Calculations with r2SCAN+rVV10 in the unnamed plane-wave code gave the maximum shift of a host atom and gap between filled and empty levels of the 8 oxygen interstitials in crystals that contain oxygen shown below.

\begin{tabular}{lrrrr}
\hline
crystal & crystal structure & defect & max. shift of a host atom (Å) & gap between filled and empty levels (eV) \\
\hline
HfTiPb2O6 & P4mm & O interstitial, cell of 31 atoms & 0.741 & 3.111 \\
BaSnP2O8 & C2/m & O interstitial, cell of 37 atoms & 1.043 & 4.753 \\
MgZn3Cd2O6 & Cm & O interstitial, cell of 37 atoms & 0.814 & 1.083 \\
MgNiO3 & R-3 & O interstitial, cell of 41 atoms & 0.748 & 1.501 \\
MgO & rock salt & O interstitial, cell of 55 atoms & 0.693 & 5.092 \\
ZnO & P4\_2/mnm & O interstitial, +3\% biaxial strain in the (001) plane, cell of 33 atoms & 0.789 & 1.246 \\
SrTiO3 & cubic perovskite & O interstitial, cell of 41 atoms & 0.312 & 1.773 \\
LaY3O6 & P3m1 & O interstitial, cell of 31 atoms & 0.767 & 4.260 \\
\hline
\end{tabular}

Of all entries, the O interstitial in MgO has the largest gap between filled and empty levels, at 5.092 eV. The O interstitial in MgZn3Cd2O6 has the smallest, at 1.083 eV. The gap between filled and empty levels and the maximum shift of a host atom show no evident connection here.